Computed minimum optical phonon frequency and formation energy across crystals of space group P-4m2 that contain chlorine

For 8 crystals of space group P-4m2 that contain chlorine, the table gives minimum optical phonon frequency and formation energy. The values come from SevenNet-l3i5 calculations that I run in SevenNet 0.13.0.

```
crystal       min. optical phonon at Γ (cm⁻¹)  formation energy (eV/atom)
Bi2I2NCl                               -217.0                        0.32
Bi2TeCl2O                              -190.8                       -0.43
Bi2SeCl2O                              -109.4                       -0.60
Bi2SCl2O                                -88.6                       -0.74
Na2Ge2Br3Cl3                           -155.7                       -1.02
Y2I2NCl                                -210.7                       -1.13
Gd2I2NCl                               -180.6                       -1.21
La2I2NCl                               -170.0                       -1.42
```

The formation energy is highest for Bi2I2NCl, at 0.32 eV/atom, and lowest for La2I2NCl, at -1.42 eV/atom. Between the formation energy and the minimum optical phonon frequency, this table shows no clear relation. The crystals that contain bismuth (4 of them) have a mean formation energy of -0.36 eV/atom, the others one of -1.19 eV/atom. Take Bi2SCl2O -0.74 eV/atom, Bi2SeCl2O -0.60 eV/atom, Bi2TeCl2O -0.43 eV/atom: one element moves down its group, and each step raises the formation energy. A negative phonon frequency in this table stands for an imaginary frequency. It indicates that the structure does not remain stable in this form.